# Calculated density of states near the Fermi level and work function for films with (11-20) faces

Using SIESTA with revPBE, we calculated the density of states near the Fermi level and work function of 7 films with (11-20) faces. The table summarises these values.

| crystal | crystal structure | film | DOS within 0.2 eV of the Fermi level (states/eV per atom) | work function (eV) |
|---|---|---|---|---|
| BaSr2La3(11-20) | – | 12 Å, Ba at the surface | 1.942 | 0.88 |
| SrLa(11-20) | – | 12 Å, Sr at the surface | 1.897 | 1.22 |
| Sr2CaLa3(11-20) | – | 12 Å, Ca at the surface | 1.845 | 1.57 |
| NaSr2La3(11-20) | – | 12 Å, Na at the surface | 1.586 | 1.84 |
| ZnCd(11-20) | WC type | 7.3 Å | 0.436 | 3.58 |
| InAg3(11-20) | P-6m2 | 9.2 Å | 0.350 | 3.65 |
| Cd5Ag3Au2(11-20) | – | 8 Å, Au at the surface | 0.409 | 3.66 |

Crystals with a larger work function mostly have a lower density of states near the Fermi level, although this is a tendency rather than a strict rule. An exception appears with Cd5Ag3Au2(11-20) and InAg3(11-20). The density of states near the Fermi level of Cd5Ag3Au2(11-20) is higher (0.409 states/eV per atom, against 0.350 states/eV per atom for InAg3(11-20)), even though Cd5Ag3Au2(11-20) has the larger work function (3.66 eV, against 3.65 eV). The density of states near the Fermi level ranges from 0.350 states/eV per atom for InAg3(11-20) up to 1.942 states/eV per atom for BaSr2La3(11-20).